# Crystals of three elements compared by Debye temperature and formation energy

The table below lists the Debye temperature and formation energy of 6 crystals of three elements. All values were calculated with MACE-MPA-0 in MACE.

| crystal | structure | elastic Debye temperature (K) | formation energy (eV/atom) |
|---|---|---|---|
| Ca4ZnO5 | I4/m | 566.6 | -2.731 |
| BaTaO3 | cubic perovskite | 398.4 | -2.996 |
| Ta2Nb4O15 | Cm | 326.9 | -2.767 |
| HfZn5Ni | P4/mmm | 307.1 | -0.195 |
| GdPtSn2 | P4/mmm | 199.8 | -0.621 |
| LiInS | P4/mmm | 185.9 | -0.543 |

The formation energy runs from -2.996 eV/atom for BaTaO3 up to -0.195 eV/atom for HfZn5Ni. The formation energy and the Debye temperature tend to move in opposite directions: where the formation energy is higher, the Debye temperature is mostly lower. Here is one case that does not fit: the formation energy is -2.731 eV/atom for Ca4ZnO5 and -2.996 eV/atom for BaTaO3, while the Debye temperature is 566.6 K for Ca4ZnO5 and 398.4 K for BaTaO3, so Ca4ZnO5 has the higher Debye temperature of the two.